### Table of band gaps: crystals that contain calcium

I computed the band gaps for 6 crystals that contain calcium with PBEsol, using SIESTA 5.4.2, and collect the results in the following table. Before these calculations, I relaxed the crystal structures with r2SCAN. Unlike the other columns, the mean atomic mass comes from the formula and not from any calculation.

| crystal | structure | mean atomic mass (u) | band gap (eV) |
|---|---|---|---|
| CaP6 | Pm-3m | 32 | 0.0 |
| SrCaZr2O6 | Fm-3m | 41 | 3.2 |
| Ca4AgAuO6 | C2/m | 47 | 0.0 |
| CaLa2S4 | I-42d | 64 | 2.0 |
| CaLa2Se4 | I-42d | 91 | 1.8 |
| CaLa2Te4 | I-42d | 118 | 1.2 |

In this table I find no clear relation between the band gap and the mean atomic mass. I find a steady fall in the band gap as one element is replaced by the next heavier one in its group: CaLa2S4 2.0 eV, CaLa2Se4 1.8 eV, CaLa2Te4 1.2 eV.